### Table of electron affinity and minimum direct gap for sheets that contain sulfur

Listed here are the electron affinity and minimum direct gap of 9 sheets that contain sulfur, each value calculated with rev-vdW-DF2 in Quantum ESPRESSO 7.5.

| crystal | form | electron affinity (eV) | minimum direct gap (eV) |
|---|---|---|---|
| SnSO4 | single layer | 3.953 | 4.4 |
| MoS2 | 5 layers | 4.585 | 1.7 |
| CdSnP2S6 | 3 layers | 4.301 | 1.6 |
| GaSBr | single layer | 5.177 | 1.5 |
| PdS2 | 2 layers | 4.714 | 1.3 |
| HfS2 | 2 layers | 6.092 | 1.2 |
| PdPt3S8 | 2 layers | 5.473 | 1.0 |
| Sn2SeS3 | single layer | 5.466 | 1.0 |
| Ge2Sb2S5 | parallel, S over a deeper S | 5.101 | 0.5 |

The minimum direct gap of SnSO4, 4.4 eV, is the largest in the table, and that of Ge2Sb2S5, 0.5 eV, is the smallest. Where the minimum direct gap is larger, the electron affinity tends to be smaller. I note HfS2 and Ge2Sb2S5 as one departure from the rule. The minimum direct gap of HfS2 (1.2 eV) is larger than that of Ge2Sb2S5 (0.5 eV), and still its electron affinity, 6.092 eV, is larger than 5.101 eV. For the crystals that contain tin, 3 in all, the minimum direct gap averages 2.3 eV, while the others average 1.2 eV.